For 10 crystals that contain hydrogen, the electron–phonon coupling constant and density of states near the Fermi level given here were computed at the PBEsol level using the unnamed plane-wave code.

| crystal | structure | electron–phonon coupling λ | DOS within 0.2 eV of the Fermi level (states/eV per atom) |
|---|---|---|---|
| VH2 | fluorite | 0.31 | 0.453 |
| NiH | rock salt | 0.20 | 0.395 |
| TiH2 | I4/mmm | 0.25 | 0.381 |
| NbH2 | fluorite | 0.39 | 0.321 |
| LaH2 | fluorite | 0.20 | 0.318 |
| ScH2 | fluorite | 0.25 | 0.233 |
| ZrH2 | I4/mmm | 0.18 | 0.193 |
| HfH2 | I4/mmm | 0.20 | 0.168 |
| Li2PdH2 | I4/mmm | 0.16 | 0.093 |
| Na2PdH2 | I4/mmm | 0.14 | 0.086 |

Taken as a whole, the entries with a higher density of states near the Fermi level also show a larger electron–phonon coupling constant in most cases. One departure concerns NiH and ScH2. The density of states near the Fermi level is 0.395 states/eV per atom for NiH and 0.233 states/eV per atom for ScH2, while the electron–phonon coupling constant is 0.20 and 0.25 respectively, so the electron–phonon coupling constant of NiH is smaller despite the higher density of states near the Fermi level. Although their densities of states near the Fermi level are almost equal, at 0.321 states/eV per atom and 0.318 states/eV per atom, NbH2 and LaH2 differ markedly in electron–phonon coupling constant: 0.39 against 0.20.